# Band gap and electron affinity of films that contain oxygen

The values in this table were calculated, not taken from elsewhere: band gap and electron affinity for 7 films that contain oxygen, from HSE06 runs in VASP 6.6.1. The geometries came from an earlier relaxation with r2SCAN.

| crystal | crystal structure | film | band gap (eV) | electron affinity (eV) |
|---|---|---|---|---|
| ThSeO(100) | P4/nmm | 8.0 Å | 2.661 | 2.4 |
| Cu2O(311) | Pn-3m | 5.1 Å | 2.033 | 4.1 |
| SrBi2O6(11-20) | P-31m | 11.1 Å | 2.387 | 5.8 |
| ThGeO4(001) | I4_1/a | 5.7 Å | 5.370 | 2.3 |
| ScInO3(11-20) | P3m1 | 8.4 Å | 3.514 | 3.3 |
| ThSO(100) | P4/nmm | 9.8 Å | 2.919 | 2.5 |
| Na3In2CoO6(010) | C2/m | 4.7 Å | 2.531 | 2.9 |

The band gap and the electron affinity tended to move in opposite directions: where the band gap was larger, the electron affinity was mostly smaller. ScInO3(11-20) and ThSeO(100) did not fit this. The band gap of ScInO3(11-20) was larger (3.514 eV against 2.661 eV), but its electron affinity was larger, 3.3 eV against 2.4 eV. In terms of electron affinity, SrBi2O6(11-20) was at the top with 5.8 eV and ThGeO4(001) at the bottom with 2.3 eV. The 3 crystals that contain thorium had a mean electron affinity of 2.4 eV, against 4.0 eV for the rest.